In this example we computed the mean nearest-neighbour distance and density of 13 crystals of space group I4/mmm. Every calculation used PBEsol and was run in VASP.

| crystal | mean nearest-neighbour distance (Å) | density (g/cm³) |
|---|---|---|
| CoGe2 | 2.535 | 8.210 |
| TiTa2Cr2C5 | 2.070 | 9.588 |
| EuAl4 | 2.712 | 4.230 |
| Sr2RhS2O2 | 2.331 | 5.193 |
| Hf4VC5 | 2.193 | 11.822 |
| TiVGe | 2.561 | 6.477 |
| Pa | 3.145 | 16.280 |
| La4Pd3O10 | 2.139 | 7.665 |
| Na2Sn5Bi | 3.322 | 6.716 |
| InTl5Bi6 | 3.357 | 11.187 |
| Ir2RuSi6 | 2.446 | 7.980 |
| Be12Ni | 2.130 | 2.628 |
| Ge2SnSe3 | 2.749 | 5.962 |

Of all the crystals, InTl5Bi6 had the largest mean nearest-neighbour distance (3.357 Å), while TiTa2Cr2C5 had the smallest (2.070 Å). We looked for a trend between the mean nearest-neighbour distance and the density and did not find one in this table.